The rows hold 14 zinc vacancies. Their maximum shift of a host atom, outward shift of the neighbours and defect formation energy are calculated values, obtained with MACE-MPA-0 in MACE.

```json
[
  {"crystal": "Zn3Ga2Se6", "crystal structure": "R3", "defect": "Zn vacancy, cell of 43 atoms", "max. shift of a host atom (Å)": 0.93, "mean outward shift of neighbours (Å)": -0.4, "defect formation energy (eV)": 2.453},
  {"crystal": "ZnCdO2", "crystal structure": "P3m1", "defect": "Zn vacancy (site 3 of 3), cell of 35 atoms", "max. shift of a host atom (Å)": 0.42, "mean outward shift of neighbours (Å)": 0.4, "defect formation energy (eV)": 4.699},
  {"crystal": "Mg2Zn5O7", "crystal structure": "R3m", "defect": "Zn vacancy (site 3 of 5), cell of 41 atoms", "max. shift of a host atom (Å)": 0.26, "mean outward shift of neighbours (Å)": 0.2, "defect formation energy (eV)": 4.693},
  {"crystal": "MgZn3O4", "crystal structure": "Amm2", "defect": "Zn vacancy (site 2 of 2), cell of 31 atoms", "max. shift of a host atom (Å)": 0.24, "mean outward shift of neighbours (Å)": 0.2, "defect formation energy (eV)": 4.468},
  {"crystal": "Mg2Zn3O5", "crystal structure": "Imm2", "defect": "Zn vacancy (site 1 of 2), cell of 29 atoms", "max. shift of a host atom (Å)": 0.23, "mean outward shift of neighbours (Å)": 0.2, "defect formation energy (eV)": 4.528},
  {"crystal": "Zn4SiSnO8", "crystal structure": "I-4", "defect": "Zn vacancy, cell of 27 atoms", "max. shift of a host atom (Å)": 0.23, "mean outward shift of neighbours (Å)": 0.1, "defect formation energy (eV)": 5.386},
  {"crystal": "MgZn4O5", "crystal structure": "Cm", "defect": "Zn vacancy (site 4 of 4), cell of 29 atoms", "max. shift of a host atom (Å)": 0.21, "mean outward shift of neighbours (Å)": 0.2, "defect formation energy (eV)": 4.538},
  {"crystal": "Zn3TeO6", "crystal structure": "R3", "defect": "Zn vacancy (site 3 of 3), cell of 39 atoms", "max. shift of a host atom (Å)": 0.17, "mean outward shift of neighbours (Å)": 0.2, "defect formation energy (eV)": 4.276},
  {"crystal": "MgZn7O8", "crystal structure": "Amm2", "defect": "Zn vacancy (site 2 of 4), cell of 31 atoms", "max. shift of a host atom (Å)": 0.17, "mean outward shift of neighbours (Å)": 0.2, "defect formation energy (eV)": 4.560},
  {"crystal": "Zn2CdTe3", "crystal structure": "P3m1", "defect": "Zn vacancy (site 2 of 2), cell of 23 atoms", "max. shift of a host atom (Å)": 0.16, "mean outward shift of neighbours (Å)": -0.1, "defect formation energy (eV)": 1.633},
  {"crystal": "MgZnO2", "crystal structure": "R-3m", "defect": "Zn vacancy, cell of 27 atoms", "max. shift of a host atom (Å)": 0.14, "mean outward shift of neighbours (Å)": 0.1, "defect formation energy (eV)": 3.602},
  {"crystal": "ZnCd3S4", "crystal structure": "P-43m", "defect": "Zn vacancy, cell of 31 atoms", "max. shift of a host atom (Å)": 0.10, "mean outward shift of neighbours (Å)": -0.1, "defect formation energy (eV)": 2.834},
  {"crystal": "Zn4CdSeS4", "crystal structure": "Imm2", "defect": "Zn vacancy (site 2 of 4), cell of 29 atoms", "max. shift of a host atom (Å)": 0.10, "mean outward shift of neighbours (Å)": 0.0, "defect formation energy (eV)": 3.434},
  {"crystal": "MgZn4SeS4", "crystal structure": "R3m", "defect": "Zn vacancy (site 4 of 4), cell of 29 atoms", "max. shift of a host atom (Å)": 0.07, "mean outward shift of neighbours (Å)": 0.0, "defect formation energy (eV)": 3.761}
]
```

No crystal in the table exceeds the Zn vacancy in Zn4SiSnO8 in defect formation energy, at 5.386 eV. None falls below the Zn vacancy in Zn2CdTe3, at 1.633 eV. Sort the rows by outward shift of the neighbours, and the defect formation energy mostly rises along with it. Compare the Zn vacancy in MgZn3O4 with the Zn vacancy in Zn4SiSnO8. The outward shift of the neighbours is 0.2 Å for the Zn vacancy in MgZn3O4 and 0.1 Å for the Zn vacancy in Zn4SiSnO8. The defect formation energy is 4.468 eV and 5.386 eV. So the Zn vacancy in MgZn3O4 has the larger outward shift of the neighbours and yet the lower defect formation energy. The crystals that contain oxygen, 9 of them, have a mean defect formation energy of 4.528 eV. For those that do not, it is 2.823 eV. The defects are neutral. Their energies are for atoms exchanged with the pure elements.